# Data set on films that contain oxygen, with band gap, electron affinity and ionisation energy

This entry records band gap, electron affinity and ionisation energy of 12 films that contain oxygen. The values were calculated with vdW-DF-C09, using SIESTA. The crystal structures had been relaxed with PBEsol beforehand.

```
crystal,crystal structure,film,band gap (eV),electron affinity (eV),ionisation energy (eV)
MgSiO3(100),–,"12 Å, O at the surface",4.5,3.3,7.8
LiIO3(10-10),P6_3,9.4 Å,3.7,2.6,6.4
Li4TaAlO6(010),Amm2,5.2 Å,3.1,2.1,5.2
ZrHfO4(110),I4_1/a,5.4 Å,2.8,2.4,5.3
YNbO4(100),P2_1,5.1 Å,2.7,4.0,6.7
Mg2ZnO3(001),C2/m,17.0 Å,2.2,3.3,5.5
BaZnO2(10-10),P3_121,17.0 Å,2.0,1.6,3.6
TaNbO5(010),Cm,9.6 Å,2.0,4.1,6.0
GaInO3(0001),R-3,9.4 Å,1.9,4.6,6.5
In2O3(100),Pbcn,15.9 Å,1.0,5.0,6.0
Ta2O5(010),Pmmn,13.0 Å,0.8,4.6,5.4
Cu2O(111),Pn-3m,9.8 Å,0.6,4.4,5.0
```

On the whole, a larger band gap went with a smaller electron affinity in this table. The comparison of MgSiO3(100) with BaZnO2(10-10) ran the other way. With 4.5 eV against 2.0 eV, MgSiO3(100) had the larger band gap, yet its electron affinity of 3.3 eV was larger than the 1.6 eV of BaZnO2(10-10).